### A table of minimum direct gaps for crystals with the wurtzite structure

Here we look at 6 crystals with the wurtzite structure. Their minimum direct gaps, given in the table, come from calculations with HSE06@PBE carried out in GPAW. The crystal structures used here had been relaxed beforehand with another method, rev-vdW-DF2. Note that the column for the mean atomic mass comes from the formula alone and not from the calculations.

| crystal | minimum direct gap (eV) | mean atomic mass (u) |
|---|---|---|
| BN | 9.9 | 12.41 |
| SiC | 5.1 | 20.05 |
| BP | 3.6 | 20.89 |
| ZnO | 2.5 | 40.69 |
| GeS | 1.9 | 52.34 |
| PbO | 2.8 | 111.60 |

There is a general tendency for the mean atomic mass to be lower in crystals whose minimum direct gap is larger, even if not every pair follows it. PbO and ZnO go against this tendency. PbO has the larger minimum direct gap (2.8 eV against 2.5 eV), yet its mean atomic mass is higher: 111.60 u against 40.69 u. The minimum direct gap is largest for BN, at 9.9 eV, and smallest for GeS, at 1.9 eV.